# Results on lattice parameter a and lattice parameter b for crystals of space group Pna2_1

This report covers 6 crystals of space group Pna2_1. Their lattice parameter a and lattice parameter b were obtained from PBEsol calculations carried out in CP2K 2026.2 and are given in the following table.

| crystal | a (Å) | b (Å) |
|---|---|---|
| MgSiN2 | 5.285 | 6.540 |
| LiGaO2 | 5.423 | 6.392 |
| LiGaS2 | 6.518 | 7.852 |
| ZnGeN2 | 5.493 | 6.459 |
| ZnSnN2 | 5.889 | 6.772 |
| ZnSiN2 | 5.254 | 6.259 |

In general, the larger the lattice parameter a, the larger the lattice parameter b, with some exceptions. One departure from the trend concerns LiGaO2 and MgSiN2. With a lattice parameter a of 5.423 Å, LiGaO2 lies above MgSiN2 at 5.285 Å, but its lattice parameter b, 6.392 Å, is smaller than that of MgSiN2, 6.540 Å. The largest lattice parameter a in the table belongs to LiGaS2 (6.518 Å), the smallest to ZnSiN2 (5.254 Å). The lattice parameter a increases steadily along the series ZnSiN2 5.254 Å, ZnGeN2 5.493 Å, ZnSnN2 5.889 Å, in which one element is replaced by the next heavier member of its group.